# Maximum atomic spin moment and gap between filled and empty levels across antimony-doped crystals

This covers 8 antimony-doped crystals. The maximum atomic spin moment and gap between filled and empty levels in the table were all obtained from PBEsol calculations in GPAW.

| crystal | crystal structure | defect | max. spin moment of an atom (μB) | gap between filled and empty levels (eV) |
|---|---|---|---|---|
| LiHS | Pmc2_1 | Sb-doped, cell of 24 atoms | 0.29 | 0.217 |
| Ga2CdS4 | I-4 | Sb-doped, cell of 35 atoms | 0.22 | 0.274 |
| MgTe | wurtzite | Sb-doped, cell of 36 atoms | 0.21 | 0.000 |
| Si3N4 | P31c | Sb-doped, cell of 28 atoms | 0.20 | 0.080 |
| Al2TeSe | – | Sb-doped, sheet, cell of 36 atoms | 0.18 | 0.193 |
| Zn3CdS4 | P-43m | Sb-doped, cell of 32 atoms | 0.17 | 0.000 |
| Sn3Se5S | – | Sb-doped, sheet, cell of 27 atoms | 0.13 | 0.000 |
| HfSiC2 | P3m1 | Sb-doped, cell of 32 atoms | 0.08 | 0.000 |

Going up in gap between filled and empty levels, the maximum atomic spin moment mostly goes up as well: a larger gap between filled and empty levels tends to come with a larger maximum atomic spin moment. It doesn't hold for Sb-doped Al2TeSe and Sb-doped MgTe. With 0.193 eV against 0.000 eV, Sb-doped Al2TeSe has the larger gap between filled and empty levels of the two, yet its maximum atomic spin moment (0.18 μB) is smaller than that of Sb-doped MgTe (0.21 μB).